**Calculated minimum direct gaps of crystals of four elements**

The table below lists the minimum direct gaps of 9 crystals of four elements, as they were calculated with r2SCAN in GPAW 26.7.0. All structures used here had first been relaxed with PBE. The mean atomic mass listed in the table followed from the formula alone, not from the calculations.

```
crystal              mean atomic mass (u)  minimum direct gap (eV)
Zr4Co4Sb3As (P-43m)                  86.7                     1.43
Ba3ZrHf2O9 (Cmmm)                    66.9                     4.15
BaCaHf2O6 (P4/mmm)                   63.0                     4.49
Sr2ZrSnO6 (P4/mmm)                   48.1                     3.45
K2TaNbO6 (R3m)                       44.8                     2.65
K2TaNbO6 (Fm-3m)                     44.8                     2.18
Sc2AlInN4 (Cm)                       36.0                     1.96
Al3Ga2InN6 (Cm)                      34.9                     2.43
Ca2TiSiO6 (Fm-3m)                    25.2                     2.83
```

In this table, knowing the minimum direct gap of a crystal said little about its mean atomic mass. Splitting the table into the 6 crystals that contain oxygen and the rest gave mean values of the minimum direct gap of 3.29 eV and 1.94 eV, respectively.